# Computed effective electron mass, band gap and formation energy for crystals of four elements

The effective electron mass, band gap and formation energy given here for 6 crystals of four elements are results of LDA calculations run in SIESTA 5.4.2.

```
crystal,structure,electron mass (mₑ),band gap (eV),formation energy (eV/atom)
TiSnPb2O6,I4mm,0.308,2.480,-2.2159
ScAl2GaN4,Cm,0.314,3.261,-1.7179
TiSnN2Cl2,Pmm2,0.683,1.238,-1.2105
Nb3AlGa2N8,Pm,0.878,0.408,-1.1213
Mg5Hg3SeS7,P3m1,0.137,0.751,-1.0663
AlGaIn2N4,R3m,0.095,0.539,-0.7725
```

The values of band gap span from 3.261 eV for ScAl2GaN4 down to 0.408 eV for Nb3AlGa2N8. The band gap tends to fall as the formation energy rises across the table. ScAl2GaN4 has a higher formation energy than TiSnPb2O6, −1.7179 eV/atom against −2.2159 eV/atom. Its band gap is nevertheless larger, 3.261 eV against 2.480 eV.

Whether all of these crystals can be made is not shown by the calculations. Some exist only on paper.